We calculated the lattice parameter b and effective hole mass of 9 crystals of space group Pm that contain oxygen with PBE, using CP2K. The results are given in the table.

| crystal | b (Å) | hole mass (mₑ) |
|---|---|---|
| Zr2HfTiO8 | 3.9728 | 2.99 |
| MoSnO5 | 3.7549 | 2.10 |
| SiGeSn2O8 | 3.0501 | 1.72 |
| K2Y2S3O | 3.9030 | 0.67 |
| Si2GeSnO8 | 2.9067 | 1.56 |
| LaLuAl2O6 | 3.3184 | 1.66 |
| TaNbAs2O8 | 3.1407 | 2.02 |
| ZrTi3O8 | 3.8239 | 4.45 |
| Y2Tl2S3O | 3.8737 | 0.44 |

The effective hole mass ranges from 0.44 mₑ for Y2Tl2S3O to 4.45 mₑ for ZrTi3O8. In this set, the effective hole mass does not follow the lattice parameter b in any clear way.